For 12 crystals that contain nickel, the volume per atom and Debye temperature were determined by calculation. The method was HSE06 and the code was the unnamed code. Values of the mean atomic mass are derived from the formula rather than from the calculations.

```
crystal,structure,volume per atom (Å³),elastic Debye temperature (K),mean atomic mass (u)
InNi4Ge3,Im-3m,13.17,204.6,70.9
In2Ni,P4/mmm,19.51,273.6,96.1
NiPd2Sn,P4/mmm,14.89,335.5,97.6
InNi3,I4/mmm,12.63,339.3,72.7
Ti4Ni3PtGe4,P-43m,15.39,447.7,71.1
Al4Ni3Rh,P4/mmm,12.14,456.0,48.4
Zr3TiNi4Ge4,P-43m,16.16,463.5,70.6
Zn2Ni6C,Fm-3m,10.54,474.9,55.0
VNi4Mo,Pmmm,11.46,478.4,63.6
Al3Ni4Ge,Im-3m,11.79,480.2,48.5
ZrTi3Ni4Ge4,P-43m,15.18,489.6,63.3
NiB,Cmcm,7.83,685.4,34.8
```

In broad terms, the mean atomic mass tends to be lower where the Debye temperature is higher. Comparing VNi4Mo with Al4Ni3Rh illustrates a departure from the trend. With a Debye temperature of 478.4 K against 456.0 K, VNi4Mo might be expected to follow the pattern, yet its mean atomic mass of 63.6 u is higher than the 48.4 u found for Al4Ni3Rh. The Debye temperature is highest for NiB, at 685.4 K, and lowest for InNi4Ge3, at 204.6 K.